How elemental crystals compare in Fermi velocity and density of states near the Fermi level

Here are 8 elemental crystals, each with its Fermi velocity and density of states near the Fermi level. The numbers come from calculations with LDA+SOC, run in FLEUR MaX-R8.1. Before these calculations, the structures had already been relaxed with PBEsol.

| crystal | structure | mean Fermi velocity (×10⁵ m/s) | DOS within 0.2 eV of the Fermi level (states/eV per atom) |
|---|---|---|---|
| In | I4/mmm | 14.9 | 0.431 |
| Te | Pm-3m | 14.5 | 0.566 |
| Au | P6_3/mmc | 12.3 | 0.305 |
| Tl | fcc | 10.8 | 0.556 |
| Mo | bcc | 8.0 | 0.616 |
| W | bcc | 8.0 | 0.446 |
| Os | hcp | 7.6 | 0.607 |
| Pd | P6_3/mmc | 2.3 | 2.117 |

At the top of the Fermi velocity scale sits In, with 14.9 ×10⁵ m/s. At the bottom sits Pd, with 2.3 ×10⁵ m/s. Look down the table, and a pattern appears. A higher Fermi velocity generally goes with a lower density of states near the Fermi level. Compare Te with W. The Fermi velocity is 14.5 ×10⁵ m/s for Te and 8.0 ×10⁵ m/s for W. The density of states near the Fermi level is 0.566 states/eV per atom for Te and 0.446 states/eV per atom for W. So Te has the higher Fermi velocity but the higher density of states near the Fermi level.